Crystals of two elements, Fermi velocity and density of states near the Fermi level

Table of Fermi velocity and density of states near the Fermi level for 10 crystals of two elements. The calculations were done in GPAW with r2SCAN. The crystal structures were relaxed beforehand with PBE. The mean atomic mass is not a calculated result. It follows directly from the formula.

| crystal | structure | mean atomic mass (u) | mean Fermi velocity (×10⁵ m/s) | DOS within 0.2 eV of the Fermi level (states/eV per atom) |
|---|---|---|---|---|
| TiCu | P4/nmm | 55.71 | 3.744 | 0.6 |
| CoSi2 | P6/mmm | 38.37 | 3.480 | 0.9 |
| AgTe | zinc blende | 117.73 | 5.598 | 0.9 |
| NiPt3 | Cu3Au type | 160.98 | 3.172 | 1.4 |
| NaIn2 | P6/mmm | 84.21 | 9.176 | 0.4 |
| GeAs | I4mm | 73.78 | 14.171 | 0.2 |
| TiPd | CsCl type | 77.14 | 3.623 | 1.5 |
| In3Ag | P-6m2 | 113.08 | 10.328 | 0.4 |
| NiRu | P4/mmm | 79.88 | 4.122 | 1.2 |
| Ga2Pt | antifluorite | 111.51 | 10.947 | 0.4 |

The density of states near the Fermi level of TiPd is highest in the table at 1.5 states/eV per atom, while that of GeAs is lowest at 0.2 states/eV per atom. In most cases the crystal with the higher density of states near the Fermi level has the lower Fermi velocity. Not every pair follows it. For AgTe the density of states near the Fermi level is 0.9 states/eV per atom and for TiCu it is 0.6 states/eV per atom, but the Fermi velocity of AgTe (5.598 ×10⁵ m/s) is higher than that of TiCu (3.744 ×10⁵ m/s).